We calculate band gaps for 10 crystals that contain arsenic with LDA, using ABINIT 10.8.3, and list them below. The geometries are those relaxed beforehand with r2SCAN. The mean atomic mass is not a calculated result. It follows from the formula.

\begin{tabular}{lrrr}
\hline
crystal & structure & mean atomic mass (u) & band gap (eV) \\
\hline
Al2AsP & P-4m2 & 39.96 & 1.1 \\
CaSiAsP & I2\_12\_12\_1 & 43.51 & 1.0 \\
V2SiAs2S2 & P-6m2 & 49.13 & 0.0 \\
MgSiAs2 & P3m1 & 50.56 & 0.0 \\
Al3InAs2P2 & Pmm2 & 50.94 & 1.1 \\
Al3SbAsP & Cm & 51.43 & 0.8 \\
CsAsCl4 & Cmmm & 58.27 & 1.9 \\
InAs & zinc blende & 94.87 & 0.0 \\
GaInSbAs & Pmm2 & 95.31 & 0.0 \\
CsAsI4 & Cmmm & 119.24 & 0.9 \\
\hline
\end{tabular}

The table shows no consistent connection between band gap and mean atomic mass.